A table of computed density, elastic constant C33, elastic constant C11 and shear modulus for crystals of space group P6_3/mmc that contain germanium

We calculated the density, elastic constant C33, elastic constant C11 and shear modulus of 7 crystals of space group P6_3/mmc that contain germanium with PET-OMAD-S. The runs were done in UPET. The table below collects the results.

| crystal | density (g/cm³) | C33 (GPa) | C11 (GPa) | shear modulus (GPa) |
|---|---|---|---|---|
| InGeB | 5.9 | 70 | 189.01 | 20.5 |
| Li9Ge4 | 3.0 | 105 | 69.39 | 24.6 |
| LaSiGe | 6.0 | 116 | 105.83 | 30.3 |
| Sc2Ge | 4.8 | 164 | 135.65 | 43.4 |
| SiGe | 3.9 | 158 | 143.65 | 46.5 |
| Ti3SiGe2 | 5.2 | 167 | 144.19 | 47.0 |
| SiGe3C2 | 5.9 | 180 | 211.55 | 58.0 |

Among these crystals, the shear modulus is highest for SiGe3C2 (58.0 GPa). It is lowest for InGeB (20.5 GPa). Crystals with a higher shear modulus tend to have a higher elastic constant C33. The trend is not strict. An exception appears for SiGe and Sc2Ge. Their shear moduli are 46.5 GPa and 43.4 GPa, so the shear modulus of SiGe is higher. Their elastic constants C33 are 158 GPa and 164 GPa, so the elastic constant C33 of SiGe is lower. The mean shear modulus is 45.5 GPa over the 4 crystals that contain silicon. It is 29.5 GPa over the remaining crystals.